The band gap and formation energy given here for 10 crystals that contain barium are results of LDA calculations run in ABINIT 10.8.3. The mean atomic mass is fixed by the formula of each crystal.

| crystal | band gap (eV) | formation energy (eV/atom) | mean atomic mass (u) |
|---|---|---|---|
| Ba2ZrHfO6 (P4/mmm) | 3.4 | −3.728 | 64 |
| Ba2WMoO8 (I-4) | 4.1 | −2.890 | 57 |
| BaMoO4 (I4_1/a) | 4.0 | −2.826 | 50 |
| BaCO3 (Pnma) | 4.3 | −2.556 | 39 |
| BaCO3 (C2/m) | 4.2 | −2.521 | 39 |
| Ba6SnPbO2 (P4/mmm) | 0.0 | −1.570 | 118 |
| Ba6GeSnO2 (P4/mmm) | 0.0 | −1.513 | 105 |
| Ba6PtSnO2 (P4/mmm) | 0.0 | −1.418 | 117 |
| Ba6ZrSnO2 (P4/mmm) | 0.0 | −1.098 | 107 |
| BaSr2Hg3 (P-3m1) | 0.0 | −0.615 | 152 |

For the 4 crystals that contain tin, the mean band gap is 0.0 eV, against 3.3 eV for the rest. Most crystals with a larger band gap show a lower mean atomic mass. Ba2WMoO8 and BaMoO4 are one exception to this tendency: Ba2WMoO8 has the larger band gap (4.1 eV against 4.0 eV), yet its mean atomic mass is higher (57 u against 50 u).